Calculated basal-plane thermal expansion coefficient at 300 K and shear modulus of crystals of two elements

In the following table, 12 crystals of two elements are compared by their basal-plane thermal expansion coefficient at 300 K and shear modulus, as calculated with PBEsol in Quantum ESPRESSO.

| crystal | structure | basal-plane thermal expansion coefficient at 300 K (×10⁻⁶/K) | shear modulus (GPa) |
|---|---|---|---|
| MoP | WC type | 5.3 | 146.78 |
| Al4C3 | R-3m | 5.3 | 114.87 |
| SiO2 | rutile | 5.4 | 209.87 |
| GeO2 | rutile | 6.9 | 131.06 |
| TiAl3 | I4/mmm | 10.7 | 92.59 |
| ScAu2 | I4/mmm | 11.5 | 54.20 |
| ScAg2 | I4/mmm | 12.5 | 40.74 |
| TiS | NiAs type | 13.5 | 104.82 |
| AlAg | NiAs type | 19.9 | 30.55 |
| AlCu | WC type | 20.3 | 53.70 |
| AlAg | WC type | 21.1 | 36.27 |
| BaO2 | I4/mmm | 37.6 | 39.18 |

- Crystals with a larger basal-plane thermal expansion coefficient at 300 K generally have a lower shear modulus.
- The tendency does not hold for TiS and ScAu2: TiS has the larger basal-plane thermal expansion coefficient at 300 K of the two, 13.5 ×10⁻⁶/K against 11.5 ×10⁻⁶/K, but its shear modulus, 104.82 GPa, is higher than that of ScAu2, 54.20 GPa.
- Similarly, BaO2 has a larger basal-plane thermal expansion coefficient at 300 K than AlAg (NiAs type) (37.6 ×10⁻⁶/K and 19.9 ×10⁻⁶/K, respectively), whereas its shear modulus is higher, at 39.18 GPa against 30.55 GPa for AlAg (NiAs type).